### Computed mean nearest-neighbour distance and elastic constant C44 of crystals of space group P-6m2

The calculations covered 10 crystals of space group P-6m2. They were done in SevenNet with SevenNet-0. The table records the mean nearest-neighbour distance and elastic constant C44 for each.

\begin{tabular}{lrr}
\hline
crystal & mean nearest-neighbour distance (Å) & C44 (GPa) \\
\hline
InCo4P & 2.3665 & 1.84 \\
MnZnAl9W & 2.6209 & 6.78 \\
Cu5Pt3 & 2.4443 & 23.59 \\
In2CdSnO6 & 2.0956 & 40.27 \\
TiTaCu2 & 2.7183 & 40.32 \\
NbNi6Mo & 2.5316 & 47.99 \\
NiCuIr2 & 2.5491 & 48.06 \\
TaRh6Mo & 2.7213 & 50.49 \\
MgCuO2 & 2.0516 & 63.76 \\
ZrWC2 & 2.2541 & 79.97 \\
\hline
\end{tabular}

ZrWC2 had the highest elastic constant C44 in the table, 79.97 GPa. InCo4P had the lowest, 1.84 GPa. Mean nearest-neighbour distance and elastic constant C44 showed no clear relation in this table.